Results on mean nearest-neighbour distance and surface energy for films with (110) faces

The table below lists mean nearest-neighbour distance and surface energy for 9 films with (110) faces, all calculated at the PET-OMat-S level with UPET 0.3.1.

| crystal | crystal structure | film | mean nearest-neighbour distance (Å) | surface energy (J/m²) |
|---|---|---|---|---|
| LaPtGe(110) | I4_1md | 4.6 Å | 2.5779 | 0.895 |
| FeRh(110) | CsCl type | 12.6 Å | 2.5704 | 1.915 |
| NbFeSb(110) | half-Heusler | 10.4 Å | 2.5008 | 1.716 |
| NiCu3(110) | Pmmm | 8.2 Å | 2.4904 | 1.583 |
| K3GaP2(110) | C2/c | 7.3 Å | 2.6940 | 0.190 |
| IrTe2(110) | C2/m | 9.3 Å | 2.5862 | 0.870 |
| InSb(110) | zinc blende | 11.7 Å | 2.8635 | 0.349 |
| Sc2InN3(110) | I4/mmm | 9.2 Å | 2.2192 | 0.927 |
| Fe2CoPt(110) | Pmmm | 6.3 Å | 2.4876 | 1.863 |

Where the surface energy is higher, the mean nearest-neighbour distance is usually smaller. The trend does not hold for FeRh(110) and Sc2InN3(110). Although FeRh(110) has the higher surface energy (1.915 J/m² against 0.927 J/m²), its mean nearest-neighbour distance is larger: 2.5704 Å against 2.2192 Å.